Below are 9 crystals that contain bismuth. Their degree of spin polarisation near the Fermi level, maximum atomic spin moment and formation energy were calculated using rev-vdW-DF2 as implemented in VASP.

```
crystal           structure  degree of spin polarisation (%)  max. spin moment of an atom (μB)  formation energy (eV/atom)
MnBiO3     cubic perovskite                            28.86                             3.377                     -1.5033
CrBiS2Br2              Pmm2                            99.96                             2.977                     -0.6963
CoNiBi2O6              P4mm                            39.64                             0.755                     -1.1615
MnPtBi             P4_2/mmc                            22.16                             4.022                      0.0990
CoBi2Te4               R-3m                            44.59                             0.789                     -0.0602
VSnBiTe4                R3m                            87.53                             2.155                     -0.1925
TiBiO3                 P4mm                            31.27                             0.392                     -2.2179
Mn2BiP2            P6_3/mmc                            47.00                             2.343                      0.1082
WMoBi2Br2             P-6m2                            14.04                             0.439                      0.2482
```

WMoBi2Br2 has the highest formation energy in the table (0.2482 eV/atom), and TiBiO3 the lowest formation energy (-2.2179 eV/atom). Knowing the formation energy of a crystal here says little about its degree of spin polarisation near the Fermi level. The mean formation energy is -1.6276 eV/atom for the 3 crystals that contain oxygen and -0.0823 eV/atom for the others.